## Distance to the site's neighbours and substitution energy of palladium-doped crystals from calculation

The table below lists 8 palladium-doped crystals together with their distance to the site's neighbours and substitution energy, all of which were calculated with PET-OMAD-S in UPET.

<table>
<tr><th>crystal</th><th>crystal structure</th><th>defect</th><th>mean distance to neighbours (Å)</th><th>substitution energy (eV)</th></tr>
<tr><td>Li2NbOsO6</td><td>R3</td><td>Pd-doped, cell of 40 atoms</td><td>2.1173</td><td>4.602</td></tr>
<tr><td>MoN</td><td>P6_3mc</td><td>Pd-doped, cell of 32 atoms</td><td>2.2631</td><td>3.477</td></tr>
<tr><td>Cu3SbSe4</td><td>I-42m</td><td>Pd-doped, cell of 32 atoms</td><td>2.4360</td><td>0.328</td></tr>
<tr><td>Al2NiAgRu</td><td>I4mm</td><td>Pd-doped, cell of 25 atoms</td><td>2.6792</td><td>-1.243</td></tr>
<tr><td>Rh</td><td>fcc</td><td>Pd-doped, cell of 27 atoms</td><td>2.6937</td><td>0.253</td></tr>
<tr><td>Pt</td><td>fcc</td><td>Pd-doped, cell of 27 atoms</td><td>2.7604</td><td>-0.148</td></tr>
<tr><td>Al5Ag</td><td>C2/m</td><td>Pd-doped, cell of 36 atoms</td><td>2.7991</td><td>-1.499</td></tr>
<tr><td>ZrAu2</td><td>I4/mmm</td><td>Pd-doped, cell of 27 atoms</td><td>2.8701</td><td>-0.493</td></tr>
</table>

Pd-doped Li2NbOsO6 stands out with a substitution energy of 4.602 eV, the highest in the table, while the substitution energy of Pd-doped Al5Ag, at -1.499 eV, is the lowest. Crystals with a higher substitution energy tend to have a smaller distance to the site's neighbours, although this is a tendency rather than a strict rule. Pd-doped Pt and Pd-doped Al2NiAgRu run against this tendency. Pd-doped Pt has the higher substitution energy (-0.148 eV against -1.243 eV), while its distance to the site's neighbours of 2.7604 Å is larger than the 2.6792 Å of Pd-doped Al2NiAgRu.